The table lists the Poisson's ratio, transverse speed of sound, longitudinal speed of sound and c-axis product of resistivity and mean free path of 9 crystals of space group P4/mmm that contain iridium, as calculated with r2SCAN in the unnamed code.

```
crystal  Poisson's ratio  transverse speed of sound (km/s)  longitudinal speed of sound (km/s)  c-axis product of resistivity and mean free path (×10⁻¹⁶ Ω m²)
NbIrRu2             0.28                              3.40                                 6.1                                                           5.540
Al2RhIr             0.29                              3.22                                 5.9                                                          20.098
NbAl2Ir             0.32                              2.91                                 5.7                                                          20.848
AlIr2W              0.25                              3.21                                 5.6                                                          14.452
NiIr3               0.26                              3.13                                 5.5                                                           5.575
NbIr                0.32                              2.72                                 5.3                                                           6.309
TiAgIr2             0.30                              2.73                                 5.1                                                          13.843
Ta2IrW              0.35                              2.22                                 4.6                                                          12.461
AgIr2W              0.31                              2.34                                 4.5                                                           9.577
```

- No clear relation between Poisson's ratio and c-axis product of resistivity and mean free path is seen in this table.
- The mean c-axis product of resistivity and mean free path is 18.466 ×10⁻¹⁶ Ω m² for the 3 crystals that contain aluminium and 8.884 ×10⁻¹⁶ Ω m² for all others.
- Among the listed crystals, the c-axis product of resistivity and mean free path is largest for NbAl2Ir, at 20.848 ×10⁻¹⁶ Ω m², and smallest for NbIrRu2, at 5.540 ×10⁻¹⁶ Ω m².